# Crystals that contain zirconium compared by mean nearest-neighbour distance, maximum zone-centre phonon frequency without LO shift and minimum optical phonon frequency

Here are 14 crystals that contain zirconium. Their mean nearest-neighbour distance, maximum zone-centre phonon frequency without LO shift and minimum optical phonon frequency were calculated with LDA in VASP 6.6.1.

| crystal | structure | mean nearest-neighbour distance (Å) | max. phonon at Γ, no LO shift (cm⁻¹) | min. optical phonon at Γ (cm⁻¹) |
|---|---|---|---|---|
| ZrPtGe | half-Heusler | 2.642 | 217.55 | 180.2 |
| Zr2Cu | I4/mmm | 2.793 | 219.53 | 136.6 |
| MgZrInIr | F-43m | 2.819 | 297.00 | 134.6 |
| Ce2ZrS6 | P-3m1 | 2.677 | 300.12 | 46.8 |
| ZrHfC2 | P4/mmm | 2.306 | 572.48 | 188.9 |
| SrZrN2 | R-3m | 2.337 | 599.00 | 114.9 |
| Ba2ZrTiO6 | P4/mmm | 2.159 | 726.81 | −249.7 |
| ZrTiPb2S2O4 | I4mm | 2.151 | 734.06 | 68.7 |
| Ba2ZrSnO6 | P4/mmm | 2.229 | 766.69 | 89.3 |
| ZrO2 | rutile | 2.083 | 785.90 | 106.3 |
| ZrGeO4 | Cmmm | 1.927 | 801.26 | 118.2 |
| Sr2ZrTiO6 | P4mm | 2.084 | 807.30 | −56.0 |
| ZrTiCd2S2O4 | I4mm | 2.113 | 847.47 | −170.2 |
| SrZr2PbO6 | Fm-3m | 2.225 | 867.14 | −194.1 |

Where the mean nearest-neighbour distance is larger, the maximum zone-centre phonon frequency without LO shift is mostly lower. One exception is SrZr2PbO6. Its mean nearest-neighbour distance is larger than that of ZrO2 (2.225 Å vs 2.083 Å), but its maximum zone-centre phonon frequency without LO shift is higher (867.14 cm⁻¹ vs 785.90 cm⁻¹).

Another exception is MgZrInIr against ZrPtGe. The mean nearest-neighbour distance of MgZrInIr is larger, 2.819 Å against 2.642 Å, but its maximum zone-centre phonon frequency without LO shift of 297.00 cm⁻¹ is higher than the 217.55 cm⁻¹ of ZrPtGe. The mean nearest-neighbour distance ranges from 1.927 Å for ZrGeO4 to 2.819 Å for MgZrInIr. Any negative phonon frequency in the table is really an imaginary frequency, so this form of the structure is not stable.